What follows is a set of 10 single layers, with the band gap and effective hole mass of each worked out by calculation with PBE in GPAW. Before any of these values were calculated, the structures were relaxed using PBEsol.

```
crystal      band gap (eV)  hole mass (mₑ)
LiBiCl4               2.89            1.22
W2Se3S                1.69            0.45
Mo2Se3S               1.58            0.65
Ga3P3H2               1.45            0.23
Sc2Bi2Te5Se           1.12            0.29
Hf2SnS6               1.02            0.37
Sb2Te2S               0.88            0.34
GaIn2Sb3Se9           0.74            0.39
Ge5SnTe3Se3           0.66            0.15
HgSbSe3               0.61            0.27
```

Of all the crystals here, LiBiCl4 has the largest band gap, at 2.89 eV, and HgSbSe3 the smallest band gap, at 0.61 eV. The effective hole mass and the band gap move together for most of these crystals, a larger effective hole mass generally coming with a larger band gap.

One pair that breaks the pattern is GaIn2Sb3Se9 and Ga3P3H2. Although GaIn2Sb3Se9 has a larger effective hole mass (0.39 mₑ, compared with 0.23 mₑ for Ga3P3H2), its band gap is smaller (0.74 eV, compared with 1.45 eV). Averaged over the 3 crystals that contain antimony, the band gap is 0.74 eV. For the others, it is 1.49 eV.